The table below lists the minimum direct gap, electron affinity and interlayer binding energy of 12 sheets that contain selenium, all calculated at the PBE+D3(BJ) level with GPAW.

| crystal | form | minimum direct gap (eV) | electron affinity (eV) | binding energy of the two layers (J/m²) |
|---|---|---|---|---|
| Bi2Se3 | parallel, Se over Se | 0.8 | 5.00 | 0.2209 |
| Sb2Se3 | parallel, Se over Sb | 0.4 | 4.84 | 0.3506 |
| Bi2Se2S | parallel, Se over Se | 0.8 | 4.99 | 0.2239 |
| BiSbTeSe2 | parallel, Se over Te | 0.6 | 4.72 | 0.4173 |
| WSe2 | turned 180°, Se over Se | 1.7 | 3.60 | 0.3842 |
| TiSe2 | parallel, Se over Se | 0.7 | 5.65 | 0.3565 |
| HfSe2 | parallel, Se over Hf | 1.4 | 5.09 | 0.3608 |
| Bi2TeSe2 | parallel, Se over Bi | 0.9 | 4.70 | 0.3398 |
| Sc2CdSe4 | parallel, Se over a deeper Se | 1.4 | 4.14 | 0.2880 |
| GaInSeS | turned 180°, Se over a hollow | 1.2 | 4.67 | 0.2902 |
| ZrSeS | parallel, Se over Se | 1.2 | 5.22 | 0.4083 |
| InSe | parallel, Se over a hollow | 1.2 | 4.55 | 0.3003 |

Within this table, the electron affinity and the interlayer binding energy show no clear relation to one another. No crystal in the table exceeds BiSbTeSe2 in interlayer binding energy (0.4173 J/m²), and none falls below Bi2Se3 (0.2209 J/m²). Consider BiSbTeSe2 and GaInSeS. Their electron affinities are nearly equal, 4.72 eV against 4.67 eV, whereas their interlayer binding energies, 0.4173 J/m² against 0.2902 J/m², are not.